Notes on films with (100) faces that contain oxygen: surface energy, work function, density of states near the Fermi level and band gap

Below you find the surface energy, work function, density of states near the Fermi level and band gap for 10 films with (100) faces that contain oxygen. The numbers are calculated values. We used PBEsol in GPAW 26.7.0.

| crystal | crystal structure | film | surface energy (J/m²) | work function (eV) | DOS within 0.2 eV of the Fermi level (states/eV per atom) | band gap (eV) |
|---|---|---|---|---|---|---|
| SrCuPbO3(100) | Imm2 | 7.0 Å | 0.583 | 2.64 | 0.136 | 0.000 |
| TaNb3O8(100) | Cmmm | 10.4 Å | 1.107 | 4.13 | 0.350 | 0.000 |
| TiNbO4(100) | I-4m2 | 3.9 Å | 0.611 | 3.99 | 0.387 | 0.000 |
| VO2(100) | rutile | 4.5 Å | 0.829 | 5.45 | 0.399 | 0.000 |
| HfWO4(100) | Cmmm | 10.1 Å | 1.134 | 4.82 | 0.438 | 0.000 |
| TaVO4(100) | I-4m2 | 7.7 Å | 0.897 | 4.40 | 0.470 | 0.000 |
| IrWO4(100) | Cmmm | 13.1 Å | 1.784 | 5.75 | 0.473 | 0.000 |
| MgCuO2(100) | Pmn2_1 | 8.3 Å | 1.070 | 5.19 | 0.543 | 0.000 |
| Ir3RuO8(100) | Cmmm | 9.5 Å | 1.667 | 6.03 | 0.609 | 0.000 |
| HfTa2O6(100) | I4/mmm | 5.3 Å | 1.752 | 3.04 | 0.624 | 0.000 |

In most cases a higher surface energy goes with a higher density of states near the Fermi level. The tendency does not always hold. For TaNb3O8(100) the surface energy is 1.107 J/m², for VO2(100) it is 0.829 J/m². The density of states near the Fermi level of TaNb3O8(100) is 0.350 states/eV per atom, which is lower than the 0.399 states/eV per atom of VO2(100).